Table 1 lists the shear modulus, elastic constant C11 and volume per atom of 8 crystals of space group P4/mmm that contain cobalt, calculated at the MACE-MPA-0 level with MACE 0.3.16.

```
crystal,shear modulus (GPa),C11 (GPa),volume per atom (Å³)
CoPdSn4,28,114,21.78
CoPtSn4,30,123,21.60
CoNiSn4,33,124,20.21
Co2NiRuSi8,45,244,13.57
CoNi2PtRu4,128,408,13.06
NbAl5Co4,103,294,12.56
MnFe4Co3,93,243,11.59
LiTiCo6C2,76,362,10.45
```

Among the crystals listed, the highest elastic constant C11 is found for CoNi2PtRu4, at 408 GPa, while CoPdSn4 has the lowest, at 114 GPa. There is a clear tendency for the shear modulus to be higher in crystals whose elastic constant C11 is higher. Exceptions do occur. Co2NiRuSi8 has a higher elastic constant C11 than MnFe4Co3 (244 GPa against 243 GPa), yet its shear modulus is lower (45 GPa against 93 GPa). Down the group, the elastic constant C11 varies non-monotonically (CoNiSn4 124 GPa, CoPdSn4 114 GPa, CoPtSn4 123 GPa). For Co2NiRuSi8 and MnFe4Co3, the elastic constant C11 is nearly identical (244 GPa, 243 GPa), while the shear modulus differs clearly (45 GPa, 93 GPa). For the 3 entries that contain tin, the mean elastic constant C11 is 120 GPa, against 310 GPa for the others.